**Overview of density and mean nearest-neighbour distance for crystals of three elements**

This page gives calculated density and mean nearest-neighbour distance for 6 crystals of three elements. The calculations were done in VASP 6.6.1 at the PBEsol level. Unlike the other columns, the mean atomic mass needs no calculation beyond the formula.

| crystal | density (g/cm³) | mean nearest-neighbour distance (Å) | mean atomic mass (u) |
|---|---|---|---|
| NaZnH3 (cubic perovskite) | 3.16 | 1.97 | 18.3 |
| TeSeO6 (R-3) | 5.91 | 1.83 | 37.8 |
| CsYF4 (R-3m) | 4.59 | 2.34 | 49.6 |
| La3ReO8 (Cmcm) | 7.35 | 2.08 | 60.9 |
| Hf2TiN3 (I4/mmm) | 11.47 | 2.17 | 74.5 |
| Hg5Se4S (I-4m2) | 7.93 | 2.63 | 135.1 |

There is a rough trend that the mean atomic mass is higher where the mean nearest-neighbour distance is larger. The trend breaks for NaZnH3 and TeSeO6. NaZnH3 has a mean nearest-neighbour distance of 1.97 Å and TeSeO6 one of 1.83 Å, yet the mean atomic mass is 18.3 u for NaZnH3 and 37.8 u for TeSeO6, so lower for NaZnH3. Of all crystals in the table, Hg5Se4S has the largest mean nearest-neighbour distance (2.63 Å) and TeSeO6 the smallest mean nearest-neighbour distance (1.83 Å).